Here the calculated band gap, transverse speed of sound and Poisson's ratio are shown for 10 crystals of space group P-43m that contain phosphorus. The values come from LDA calculations carried out in CP2K.

| crystal | band gap (eV) | transverse speed of sound (km/s) | Poisson's ratio |
|---|---|---|---|
| B4P3N | 0.587 | 7.8 | 0.133 |
| GaB3P4 | 0.336 | 5.8 | 0.177 |
| Ga4AsP3 | 1.150 | 3.4 | 0.241 |
| Ga4Sb3P | 0.000 | 2.6 | 0.248 |
| Ga4P3N | 0.000 | 3.6 | 0.258 |
| Ga3InP4 | 1.127 | 3.3 | 0.258 |
| Al4PN3 | 0.000 | 5.4 | 0.259 |
| Al4As3P | 1.380 | 3.6 | 0.260 |
| GaIn3P4 | 0.714 | 2.8 | 0.283 |
| In4As3P | 0.000 | 2.3 | 0.299 |

There is no clear connection here between the transverse speed of sound and the band gap. The 3 crystals that contain nitrogen have a mean band gap of 0.196 eV, against 0.672 eV for the rest.